Density and lattice parameter a of crystals of space group P4/m that contain oxygen

We have now calculated the density and lattice parameter a for 9 crystals of space group P4/m that contain oxygen, using PET-OMat-S in UPET, and the results are collected in the table. The mean atomic mass needs no calculation, since the formula fixes it.

| crystal | density (g/cm³) | a (Å) | mean atomic mass (u) |
|---|---|---|---|
| Li2TaSbO6 | 5.942 | 5.41 | 41 |
| Li2BiSbO6 | 5.865 | 5.54 | 44 |
| Li2TaAsO6 | 5.781 | 5.21 | 37 |
| Sr2ZrSnO6 | 5.699 | 5.78 | 48 |
| Sr2TiSnO6 | 5.580 | 5.65 | 44 |
| Li2TaPO6 | 5.512 | 5.02 | 32 |
| Li2TaNbO6 | 5.448 | 5.44 | 38 |
| Li2TaVO6 | 5.260 | 5.28 | 34 |
| Li2VSbO6 | 4.393 | 5.27 | 28 |

On the whole, the mean atomic mass follows the lattice parameter a upward, although some crystals may not fit the trend. The trend does not hold for Li2TaNbO6 compared with Li2TaSbO6. With 5.44 Å against 5.41 Å, Li2TaNbO6 has the larger lattice parameter a, but its mean atomic mass of 38 u is lower than that of Li2TaSbO6, which is 41 u. If we take only the 5 crystals that contain tantalum, their mean lattice parameter a is 5.27 Å, while the rest of the table averages 5.56 Å.